### Calculated volume per atom and density for crystals of space group Fmmm

The table lists the volume per atom and density of 16 crystals of space group Fmmm, calculated with PBEsol in Quantum ESPRESSO 7.5. Unlike the other values, the mean atomic mass comes directly from the formula.

```
crystal,volume per atom (Å³),density (g/cm³),mean atomic mass (u)
W2Mo,15.6,16.463,155
W3Mo2,15.6,15.861,149
W4Mo3,15.5,15.646,146
Ta3Mo2,16.6,14.710,147
WMo2,15.4,13.487,125
WMo6,15.3,11.744,109
Nb6W,17.2,10.230,106
TaSbN2O,12.9,8.953,69
MnFe2Co2,10.9,8.635,57
FeCoB,8.5,8.134,42
FeNiB,8.6,8.088,42
TiTaN2O,11.3,8.025,55
CaPd2P2,16.3,6.412,63
Ta3SbO8F4,14.9,6.032,54
Cs2Pd3Se4,28.1,5.916,100
CaCu2Si2,15.7,4.721,45
```

In general, the density increases with the mean atomic mass, though not in every case. The trend does not always hold. Cs2Pd3Se4 has a higher mean atomic mass than FeCoB (100 u against 42 u), yet its density is lower: 5.916 g/cm³ compared with 8.134 g/cm³.

Density is mean atomic mass over volume per atom. For Cs2Pd3Se4, the volume per atom is 28.1 Å³, against 8.5 Å³ for FeCoB. This is why Cs2Pd3Se4 is the less dense of the two, even though its atoms are heavier. The tendency likewise fails for Ta3SbO8F4 and FeNiB. With 54 u against 42 u, Ta3SbO8F4 has the higher mean atomic mass, while its density (6.032 g/cm³) is lower than that of FeNiB (8.088 g/cm³). The lower density of Ta3SbO8F4 comes from the room its atoms take up. Each occupies 14.9 Å³ on average, against 8.6 Å³ in FeNiB. This more than offsets the heavier atoms of Ta3SbO8F4, because density is mean atomic mass over volume per atom. The mean density is 14.652 g/cm³ among the 6 crystals that contain molybdenum and 7.515 g/cm³ among the others.